A comparison of change in volume per atom, distance to the site's neighbours and density of states near the Fermi level across point defects in crystals that contain platinum

The table below lists the change in volume per atom, distance to the site's neighbours and density of states near the Fermi level of 10 point defects in crystals that contain platinum, as calculated with r2SCAN in VASP.

| crystal | crystal structure | defect | change in volume (%) | mean distance to neighbours (Å) | DOS within 0.4 eV of the Fermi level (states/eV per atom) |
|---|---|---|---|---|---|
| AlCuPt2 | P4/mmm | Ga-doped, cell of 32 atoms | 0.2 | 2.7119 | 0.21 |
| PtSi | Pnma | 12.5% Ga | 0.4 | 2.6547 | 0.21 |
| PdPt3Si2Ge2 | Pm | 25% Al | −1.0 | 2.6595 | 0.23 |
| PdPtSi2 | Pmn2_1 | 25% Co | −2.9 | 2.5797 | 0.25 |
| PdPtSiGe | Pmn2_1 | 12.5% Ga | −0.3 | 2.6763 | 0.26 |
| HfPt3 | P6_3/mmc | Y-doped, cell of 32 atoms | 0.8 | 2.8720 | 0.34 |
| Ti2PtIrSi4 | Pm | 25% Sc | 2.5 | 2.6956 | 0.44 |
| CaPt2 | cubic Laves | 6.25% Au | 0.7 | 2.7409 | 0.56 |
| LaPt5 | P6/mmm | 16.7% Ba | 0.6 | 3.4088 | 0.62 |
| Pt | fcc | Sb-doped, cell of 27 atoms | 1.0 | 2.7987 | 1.31 |

A larger distance to the site's neighbours is, for the most part, accompanied by a higher density of states near the Fermi level. Ga-doped AlCuPt2 departs from this trend. Its distance to the site's neighbours is larger than that of PdPtSi2 with 25% Co (2.7119 Å against 2.5797 Å), yet its density of states near the Fermi level is lower (0.21 states/eV per atom against 0.25 states/eV per atom).